The table summarizes PBE results from CP2K 2026.2 for the volume per atom, Young's modulus and lattice parameter c of 8 crystals of the NiAs type.

```
crystal  volume per atom (Å³)  Young's modulus (GPa)  c (Å)
PbS                      27.6                   64.7  7.381
CdTe                     29.5                   21.7  7.183
TaAs                     17.5                  254.2  7.065
InP                      21.8                   61.4  6.637
YN                       15.1                  214.4  5.999
HfC                      13.0                  333.7  5.724
PtSi                     16.1                  153.9  5.330
SiC                       8.4                  407.7  4.741
```

Broadly, crystals with a larger volume per atom tend to have a lower Young's modulus. PbS does not fit this tendency: its volume per atom is larger than that of InP (27.6 Å³ against 21.8 Å³), yet its Young's modulus is higher (64.7 GPa against 61.4 GPa). The largest volume per atom in the table belongs to CdTe (29.5 Å³), and the smallest to SiC (8.4 Å³).